Calculations with PBE+D3(BJ), performed in VASP, provide the electron affinity, ionisation energy and minimum direct gap of the 14 films that contain aluminium tabulated below. Structural relaxation had been performed separately, with PBEsol, before the values reported here were computed.

| crystal | crystal structure | film | electron affinity (eV) | ionisation energy (eV) | minimum direct gap (eV) |
|---|---|---|---|---|---|
| AlIn2Sb2P(010) | Cm | 6.6 Å | 4.63 | 4.95 | 0.7 |
| Al2BSbAs2(100) | Imm2 | 7.8 Å | 4.51 | 5.21 | 0.7 |
| AlPO4(100) | I-4 | 10.1 Å | 4.50 | 8.40 | 3.9 |
| Al3AsP2(11-20) | P3m1 | 7.8 Å | 4.35 | 5.60 | 1.4 |
| Al2GaP3(010) | Imm2 | 11.6 Å | 4.29 | 5.55 | 1.8 |
| Al2SiGeO7(010) | Cm | 11.8 Å | 4.16 | 7.10 | 3.0 |
| Al3GaInAs5(100) | Imm2 | 8.1 Å | 4.11 | 5.03 | 1.3 |
| Al2BiAs(11-20) | R3m | 8.5 Å | 4.01 | 4.66 | 1.1 |
| AlInAsP(11-20) | P3m1 | 8.1 Å | 3.83 | 5.31 | 1.7 |
| Al4C3(11-20) | R-3m | 8.3 Å | 3.78 | 4.76 | 1.2 |
| AlGaInAs3(11-20) | P3m1 | 4.1 Å | 3.62 | 5.29 | 1.8 |
| CaAlAs(11-20) | P3m1 | 9.9 Å | 3.34 | 3.67 | 0.6 |
| Li2AlGaO4(010) | C2/m | 5.7 Å | 3.04 | 6.13 | 3.1 |
| AlN(10-10) | wurtzite | 10.8 Å | 2.96 | 5.65 | 2.8 |

As a rule, though not without exceptions, a larger minimum direct gap is accompanied by a higher ionisation energy. The trend does not hold for all pairs. The minimum direct gap of Al4C3(11-20) is larger than that of Al2BSbAs2(100) (1.2 eV against 0.7 eV), but its ionisation energy is lower (4.76 eV against 5.21 eV). A comparison of group means shows that the 3 crystals that contain oxygen average 7.21 eV in ionisation energy, and the others 5.06 eV.